Table of distance to the site's neighbours and change in volume per atom for point defects in crystals that contain tellurium

We calculate the distance to the site's neighbours and change in volume per atom of 13 point defects in crystals that contain tellurium. We use PBE and run the calculations in the unnamed code. The table below shows the results.

```
crystal,crystal structure,defect,mean distance to neighbours (Å),change in volume (%)
MgMnTe2,P-4m2,"Bi-doped, cell of 32 atoms",3.0815,2.437
GaInCu2Te4,I-4,"Sn-doped, cell of 32 atoms",2.9445,2.082
GaInTe2,P4/mmm,12.5% Pb,3.1391,1.006
K5Te3,I4/m,"Bi-doped, cell of 32 atoms",3.8654,0.866
SnTe,rock salt,"Pb-doped, cell of 32 atoms",3.2473,0.497
HgZnTe2,P-4m2,5% Bi,2.7832,0.165
Li3TlTe3,Pm-3m,"Sn-doped, cell of 56 atoms",2.9192,-0.119
NaSc2AgTe2Se2,P4/mmm,"Zn-doped, cell of 32 atoms",2.8037,-0.428
Cs2MnTe2,C2/c,"Cu-doped, cell of 30 atoms",2.6989,-0.583
Fe2TeO6,P4_2/mnm,"Se-doped, cell of 36 atoms",1.9458,-0.900
Te,P3_221,"Sb-doped, cell of 27 atoms",2.9498,-1.040
Sn4TeSe2S5,Cm,"As-doped, cell of 24 atoms",2.7601,-1.258
Mg2Hg2TeSe3,P3m1,"As-doped, cell of 32 atoms",2.5901,-1.599
```

The change in volume per atom ranges from -1.599 % for As-doped Mg2Hg2TeSe3 to 2.437 % for Bi-doped MgMnTe2. The change in volume per atom and the distance to the site's neighbours tend to rise together. A larger change in volume per atom usually goes with a larger distance to the site's neighbours. An exception is HgZnTe2 with 5% Bi against Sb-doped Te. Its change in volume per atom is larger (0.165 % against -1.040 %), yet its distance to the site's neighbours is smaller (2.7832 Å against 2.9498 Å). Group the crystals. Those that contain selenium (3 of them) average -1.095 % in change in volume per atom. The remaining ones average 0.441 %.